Calculated density and mean nearest-neighbour distance for 18 crystals of space group Imm2 (MACE-MPA-0, MACE). Unlike the other columns, the mean atomic mass follows from the formula alone.

| crystal | mean atomic mass (u) | density (g/cm³) | mean nearest-neighbour distance (Å) |
|---|---|---|---|
| SiPb2 | 147.5 | 7.259 | 2.7544 |
| Cu2SnTe3 | 104.8 | 5.904 | 2.6305 |
| Hf2SiC | 99.3 | 11.555 | 2.2602 |
| AlGa3InSb5 | 96.0 | 5.144 | 2.7051 |
| Cd3TeSeS | 96.0 | 5.173 | 2.6798 |
| GaIn4As3P2 | 81.6 | 4.964 | 2.5872 |
| Cd5SeS4 | 76.9 | 4.725 | 2.5858 |
| Ga5As3P2 | 63.5 | 4.698 | 2.4119 |
| Hf2Ti2NbN5 | 61.6 | 9.469 | 2.1769 |
| BaTiSnPbO6 | 60.7 | 6.639 | 2.0672 |
| TiTaNbC3 | 59.6 | 9.078 | 2.2000 |
| HfIn2Cu2SnO8 | 55.9 | 6.963 | 2.0631 |
| HfTi2CN2 | 52.4 | 8.256 | 2.1522 |
| Zn4SnO5 | 46.0 | 5.602 | 2.0431 |
| Zn4CdO5 | 45.4 | 5.708 | 2.0240 |
| AlGa2P3 | 43.2 | 3.442 | 2.3800 |
| NaLaTi2O6 | 35.4 | 4.966 | 2.0344 |
| Si3Ge2O10 | 26.0 | 1.868 | 1.6544 |

Most crystals with a higher mean atomic mass have a larger mean nearest-neighbour distance too, but the trend is not strict. Compare BaTiSnPbO6 with AlGa2P3: BaTiSnPbO6 has the higher mean atomic mass (60.7 u against 43.2 u) but the smaller mean nearest-neighbour distance (2.0672 Å against 2.3800 Å). Range of mean nearest-neighbour distance: from 1.6544 Å for Si3Ge2O10 up to 2.7544 Å for SiPb2.